Below are mean nearest-neighbour distance and density for 9 crystals with the rock-salt structure. Every value comes from vdW-DF-cx calculations done in SIESTA 5.4.2.

\begin{tabular}{lrr}
\hline
crystal & mean nearest-neighbour distance (Å) & density (g/cm³) \\
\hline
PbTe & 3.252 & 8.09 \\
PbSe & 3.087 & 8.08 \\
InSb & 3.045 & 6.96 \\
SrS & 3.006 & 3.66 \\
PbS & 2.981 & 7.50 \\
PbO & 2.612 & 10.39 \\
InN & 2.353 & 8.21 \\
NbN & 2.200 & 8.34 \\
LiH & 2.026 & 0.79 \\
\hline
\end{tabular}

Knowing the density of a crystal here says little about its mean nearest-neighbour distance.